Here we collect 12 films that contain arsenic. For each one the table gives the band gap, mean nearest-neighbour distance and ionisation energy, calculated with PBE using VASP.

| crystal | crystal structure | film | band gap (eV) | mean nearest-neighbour distance (Å) | ionisation energy (eV) |
|---|---|---|---|---|---|
| BAs(110) | zinc blende | 15.3 Å | 0.305 | 2.0633 | 5.085 |
| Ga4InAs5(100) | Imm2 | 6.2 Å | 0.424 | 2.4985 | 4.993 |
| NaMgAs(001) | P4/nmm | 7.2 Å | 1.028 | 2.9016 | 3.013 |
| CuAgAs2S2(100) | Pmn2_1 | 5.8 Å | 1.090 | 2.2667 | 5.000 |
| Ga2In3As3P2(11-20) | R3m | 8.4 Å | 1.090 | 2.4901 | 5.069 |
| Al2GaAs2P(010) | Imm2 | 12.0 Å | 1.141 | 2.4091 | 5.261 |
| GaIn2AsP2(100) | Imm2 | 8.3 Å | 1.232 | 2.4562 | 5.176 |
| AlInSbAs(11-20) | R3m | 4.4 Å | 1.499 | 2.5568 | 5.193 |
| In2AsP(11-20) | R3m | 4.3 Å | 1.681 | 2.5492 | 5.250 |
| Al2AsP(11-20) | P3m1 | 7.9 Å | 1.825 | 2.3708 | 5.661 |
| CdHgAsI(11-20) | R3m | 4.6 Å | 1.969 | 2.6017 | 5.532 |
| Al5As2P3(100) | Imm2 | 4.0 Å | 2.166 | 2.3312 | 5.867 |

The mean nearest-neighbour distance ranges from 2.0633 Å for BAs(110) up to 2.9016 Å for NaMgAs(001). Knowing the mean nearest-neighbour distance of one of these crystals tells you little about its ionisation energy.